Films that contain scandium and their mean nearest-neighbour distance and surface energy

Here we collect 13 films that contain scandium. For each one the table gives the mean nearest-neighbour distance and surface energy, calculated with PBE using GPAW.

| crystal | crystal structure | film | mean nearest-neighbour distance (Å) | surface energy (J/m²) |
|---|---|---|---|---|
| ScBN2(110) | C2/m | 7.8 Å | 1.593 | 0.055 |
| Sc2GeTe3Se(010) | Imm2 | 5.9 Å | 2.717 | 0.176 |
| Li2ScBiS4(010) | C2/m | 3.8 Å | 2.407 | 0.362 |
| Sc2Te2Se(11-20) | P-6m2 | 4.4 Å | 2.696 | 0.460 |
| NaScTeS(11-20) | R3m | 6.0 Å | 2.643 | 0.582 |
| Sc2InN3(110) | I4/mmm | 4.6 Å | 2.173 | 0.945 |
| LiScS2(11-20) | R-3m | 5.5 Å | 2.476 | 0.966 |
| ScAlN2(100) | C2/m | 13.1 Å | 2.090 | 1.036 |
| ScAl3O6(10-10) | P-3m1 | 10.9 Å | 1.879 | 1.100 |
| ScAg(110) | CsCl type | 14.6 Å | 2.909 | 1.124 |
| Sc2AlAs3(001) | Immm | 5.7 Å | 2.663 | 1.256 |
| ScVSi4(110) | F222 | 6.3 Å | 2.465 | 1.626 |
| Sc2AlInN4(010) | C2/m | 7.9 Å | 2.059 | 2.093 |

The surface energy ranges from 0.055 J/m² for ScBN2(110) up to 2.093 J/m² for Sc2AlInN4(010). In this table there is no clear relation between surface energy and mean nearest-neighbour distance. Taking only the 4 crystals that contain aluminium, the mean surface energy comes to 1.371 J/m². The rest of the table gives 0.700 J/m².